## Comparing band gap and effective electron mass across crystals that contain yttrium

For 8 crystals that contain yttrium, the band gap and effective electron mass were calculated with MS2. The calculations were done in VASP. The table shows the results. The atomic positions and cells were relaxed with PBE beforehand. The calculations did not produce the mean atomic mass. It was worked out from the formula.

| crystal | structure | band gap (eV) | mean atomic mass (u) | electron mass (mₑ) |
|---|---|---|---|---|
| LuY3N4 | Pm-3m | 0.39 | 62.2 | 0.184 |
| Y2InN3 | Immm | 1.50 | 55.8 | 0.393 |
| YAl7N8 | P3m1 | 2.80 | 24.4 | 0.465 |
| La2YAlO6 | Pm | 3.39 | 49.0 | 0.545 |
| YAlO3 | I4/mcm | 3.98 | 32.8 | 0.639 |
| La2YScO6 | Pm | 3.62 | 50.8 | 0.650 |
| La2LuYO6 | Pm | 4.15 | 63.8 | 1.270 |
| YTaO4 | P2/c | 4.22 | 55.6 | 1.864 |

In most cases, a larger effective electron mass goes with a larger band gap. The trend does not hold for La2YScO6 and YAlO3. La2YScO6 has an effective electron mass of 0.650 mₑ, while YAlO3 has 0.639 mₑ. However, La2YScO6 has a band gap of 3.62 eV, which is smaller than the 3.98 eV of YAlO3. The table spans values of the effective electron mass from 0.184 mₑ to 1.864 mₑ. The top value is found for YTaO4. The bottom value is found for LuY3N4.